### Calculated outward shift of the neighbours and density of states near the Fermi level for point defects in crystals that contain hafnium

Let's start with the table. It has 10 point defects in crystals that contain hafnium, and the outward shift of the neighbours and density of states near the Fermi level for each come from calculations with r2SCAN in the unnamed code.

| crystal | crystal structure | defect | mean outward shift of neighbours (Å) | DOS within 0.4 eV of the Fermi level (states/eV per atom) |
|---|---|---|---|---|
| HfTaC2 | R-3m | Ta vacancy, cell of 27 atoms | 0.11 | 0.2 |
| CaHfNi2C2 | P-4m2 | Hf vacancy, cell of 23 atoms | 0.04 | 0.4 |
| Zr3HfC4 | Pm-3m | Zr vacancy, cell of 31 atoms | 0.11 | 0.2 |
| Hf4N3 | I4/mmm | N vacancy (site 2 of 2), cell of 34 atoms | 0.01 | 0.5 |
| Hf4BN3 | Pm-3m | Hf vacancy (next to 6 N), cell of 31 atoms | 0.13 | 0.2 |
| Zr5HfN6 | P2/m | N vacancy (site 2 of 4), cell of 23 atoms | 0.04 | 0.3 |
| Zr2Hf3N5 | R-3m | Hf vacancy (site 1 of 2), cell of 39 atoms | 0.12 | 0.3 |
| Hf2Ti2NbN5 | R3m | Hf-on-Nb antisite, cell of 40 atoms | −0.02 | 0.4 |
| ZrHfTi2N4 | Pmmm | Hf vacancy, cell of 31 atoms | 0.03 | 0.4 |
| Hf2Ti3CN4 | R-3m | Hf-on-Ti antisite (site 1 of 2), cell of 40 atoms | 0.04 | 0.3 |

If you sort by outward shift of the neighbours, the density of states near the Fermi level mostly goes down, so a larger outward shift of the neighbours tends to come with a lower density of states near the Fermi level. Not every crystal fits, though. The Hf vacancy in Zr2Hf3N5 has an outward shift of the neighbours of 0.12 Å against 0.11 Å for the Ta vacancy in HfTaC2, but its density of states near the Fermi level, at 0.3 states/eV per atom, is higher than the 0.2 states/eV per atom of the Ta vacancy in HfTaC2. Averaged over the 3 crystals that contain titanium, the outward shift of the neighbours is 0.02 Å, while the others come to 0.08 Å.